Band gap, electron affinity and surface energy of films that contain sulfur

What follows is a table of band gap, electron affinity and surface energy for 13 films that contain sulfur, computed with PBEsol in GPAW.

```
crystal,crystal structure,film,band gap (eV),electron affinity (eV),surface energy (J/m²)
CrCdTeS(11-20),P3m1,7.6 Å,0.210,4.4,0.353
NaBiS2(11-20),R-3m,6.0 Å,0.474,4.0,0.691
Sn2Pb3S5(010),C2/m,8.8 Å,0.509,3.6,0.320
ZnS(10-10),P6_3mc,4.4 Å,0.753,4.2,0.886
Ga2GeS(110),I-42d,15.8 Å,0.874,4.1,0.639
Ag2GeS3(010),Cmc2_1,10.4 Å,0.906,4.7,0.272
Ge3Sn2Te3S2(010),Cm,4.1 Å,0.995,3.8,0.247
HfSnS4(110),Imma,5.1 Å,1.080,4.9,0.445
GaInS2(100),Pmn2_1,7.5 Å,1.334,4.6,0.520
AlAgSeS(010),Cc,8.2 Å,1.793,4.0,0.439
Li2ScBiS4(010),C2/m,7.6 Å,2.288,3.2,0.606
MgCdSeS(11-20),R3m,4.2 Å,2.613,3.6,0.393
MgZn3S4(11-20),P3m1,5.7 Å,2.874,3.3,0.529
```

There is no clear pattern linking the surface energy to the electron affinity in these data.